Below are the elastic constant C44 and band gap of 10 crystals that contain lithium, obtained from PBE+D3 calculations in CP2K 2026.2.

| crystal | structure | C44 (GPa) | band gap (eV) |
|---|---|---|---|
| Li3Pb | Fm-3m | 35 | 0.000 |
| Li3Ga | Fm-3m | 32 | 0.000 |
| BaLi2 | P6/mmm | 10 | 0.000 |
| LiAgS | half-Heusler | 16 | 0.551 |
| LiAgH2 | R-3m | 9 | 0.772 |
| LiIn2AgTe4 | I-4 | 18 | 0.779 |
| LiAgBrCl | P4/mmm | 11 | 1.044 |
| NaLiS | half-Heusler | 13 | 3.182 |
| LiBr | zinc blende | 10 | 4.974 |
| LiCl | rock salt | 28 | 6.423 |

The band gap and the elastic constant C44 show no clear relation in this table. Among these crystals, the elastic constant C44 is highest for Li3Pb (35 GPa) and lowest for LiAgH2 (9 GPa).